**Density and volume per atom across crystals of space group I-42m**

The table below lists the density and volume per atom of 16 crystals of space group I-42m, calculated with r2SCAN+rVV10 in the unnamed plane-wave code. Mean atomic masses are listed for reference. They follow from the formulas rather than from the calculations. The calculations leave open whether all of these crystals can be prepared, and some of them exist only as computed structures.

\begin{tabular}{lrrr}
\hline
crystal & density (g/cm³) & mean atomic mass (u) & volume per atom (Å³) \\
\hline
Cu3SbTe4 & 6.225 & 102.8 & 27.4 \\
AlCu2AgTe4 & 5.886 & 96.5 & 27.2 \\
In4SbAsP2 & 5.275 & 89.7 & 28.3 \\
GaInCu2Se4 & 5.713 & 78.4 & 22.8 \\
ZnCu2GeSe4 & 5.619 & 72.6 & 21.5 \\
Zn4TeSe2S & 5.248 & 72.4 & 22.9 \\
Ga4SbAsP2 & 4.939 & 67.2 & 22.6 \\
AlGaAg2S4 & 4.350 & 55.1 & 21.0 \\
MnCu2SnS4 & 4.441 & 53.6 & 20.1 \\
SrLaNb2O6 & 6.468 & 50.8 & 13.0 \\
KGe2BiO6 & 7.516 & 48.9 & 10.8 \\
Al4SbAsP2 & 3.313 & 45.8 & 23.0 \\
LaScGa2O6 & 6.400 & 41.9 & 10.9 \\
SrLaTi2O6 & 5.815 & 41.8 & 11.9 \\
Mg2AlAgS4 & 2.975 & 39.0 & 21.7 \\
KLaTi2O6 & 5.213 & 37.0 & 11.8 \\
\hline
\end{tabular}

On the whole, the volume per atom follows the mean atomic mass. Where the mean atomic mass is higher, the volume per atom is usually larger too. Among the crystals that break the pattern are ZnCu2GeSe4 and Al4SbAsP2, where a higher mean atomic mass for ZnCu2GeSe4 (72.6 u against 45.8 u) goes with a smaller volume per atom (21.5 Å³ against 23.0 Å³). Replacing one element by the next one down its group does not change the volume per atom in a single direction: Al4SbAsP2 23.0 Å³, Ga4SbAsP2 22.6 Å³, In4SbAsP2 28.3 Å³.